The table lists the volume per atom and Young's modulus of 13 crystals of space group P-6m2, which we calculate with optB88-vdW in CP2K.

```
crystal,volume per atom (Å³),Young's modulus (GPa)
ZrWTe2S2,23.5,25.7
Ca2AsBr,33.3,28.0
GaInSe2,28.3,41.5
GaInS2,24.7,44.7
WMo3Te8,27.3,59.9
WMoTe4,27.3,61.6
TaReS4,18.8,67.6
WMoTe2Se2,24.0,68.5
ReWSe2S2,19.5,76.2
B2PN,12.4,111.3
SiGe,22.1,132.4
HfVN2,10.2,371.0
NbMoN2,10.7,460.6
```

Crystals with a larger volume per atom mostly have a lower Young's modulus. WMo3Te8 and ZrWTe2S2 run against this tendency: WMo3Te8 has the larger volume per atom of the two (27.3 Å³ against 23.5 Å³), yet its Young's modulus, 59.9 GPa, is higher than that of ZrWTe2S2, 25.7 GPa.

A similar exception appears for SiGe and TaReS4: the volume per atom of SiGe is larger than that of TaReS4 (22.1 Å³ against 18.8 Å³), but the Young's modulus of SiGe is higher (132.4 GPa against 67.6 GPa). Averaged over the 3 crystals that contain nitrogen, the Young's modulus comes to 314.3 GPa, against 60.6 GPa for the rest.